Using SIESTA with PBE, we calculated the minimum direct gaps of 15 crystals of space group Amm2 that contain oxygen. Here are the numbers. Before these calculations, all structures were relaxed with r2SCAN. The mean atomic mass column is derived from the formula alone and is not part of the computed results.

\begin{tabular}{lrr}
\hline
crystal & mean atomic mass (u) & minimum direct gap (eV) \\
\hline
NaScHf2O6 & 52.09 & 3.6 \\
Ca5ZnO6 & 30.15 & 2.5 \\
Zr2HfTiO8 & 44.73 & 2.9 \\
KScHf2O6 & 53.70 & 3.6 \\
Hf2SnPbO6 & 77.89 & 2.4 \\
Mg5ZnO6 & 23.57 & 3.1 \\
CsScHf2O6 & 63.08 & 3.7 \\
Ba2TiPbO6 & 62.57 & 1.1 \\
Zr3HfO8 & 48.35 & 4.1 \\
NaLaZr2O6 & 44.03 & 3.6 \\
RbScHf2O6 & 58.34 & 3.6 \\
KHf2BiO6 & 70.11 & 3.9 \\
Ba2ScTaO6 & 59.66 & 1.7 \\
KLaHf2O6 & 63.10 & 3.7 \\
Zr2HfGeO8 & 46.80 & 2.6 \\
\hline
\end{tabular}

The largest minimum direct gap in the table belongs to Zr3HfO8 (4.1 eV), and the smallest to Ba2TiPbO6 (1.1 eV). The minimum direct gap and the mean atomic mass appear unrelated in this table, at least in any clear way. Among the 10 crystals that contain hafnium, the mean minimum direct gap comes to 3.4 eV. The other crystals reach a mean of 2.4 eV.

Not every crystal here is known to be makeable. Calculations like these cannot show that, and some exist only on paper.